**Computed lattice parameter c and density across crystals of the WC type**

Calculated lattice parameter c and density are given for 8 crystals of the WC type, using MACE-MPA-0 as implemented in MACE 0.3.16. No calculation enters the mean atomic mass, which is fixed by the formula.

\begin{tabular}{lrrr}
\hline
crystal & c (Å) & mean atomic mass (u) & density (g/cm³) \\
\hline
BN & 2.19 & 12.41 & 3.6 \\
AlN & 2.60 & 20.49 & 3.7 \\
GaN & 2.69 & 41.87 & 6.9 \\
ScN & 2.85 & 29.48 & 4.0 \\
InN & 2.96 & 64.41 & 8.1 \\
NiPt & 4.26 & 126.89 & 15.5 \\
TiAu & 4.59 & 122.42 & 11.8 \\
SnSb & 5.58 & 120.23 & 7.3 \\
\hline
\end{tabular}

The largest lattice parameter c in the table belongs to SnSb (5.58 Å), the smallest to BN (2.19 Å). A higher mean atomic mass mostly goes with a larger lattice parameter c, though not in every case. For NiPt and SnSb, the trend is reversed: 126.89 u against 120.23 u in mean atomic mass, but 4.26 Å against 5.58 Å in lattice parameter c, so the lattice parameter c of NiPt is smaller. On average, lattice parameter c is 2.66 Å for the 5 crystals that contain nitrogen and 4.81 Å for the rest. Replacing one element by its heavier group neighbour raises lattice parameter c each time: BN 2.19 Å, AlN 2.60 Å, GaN 2.69 Å, InN 2.96 Å.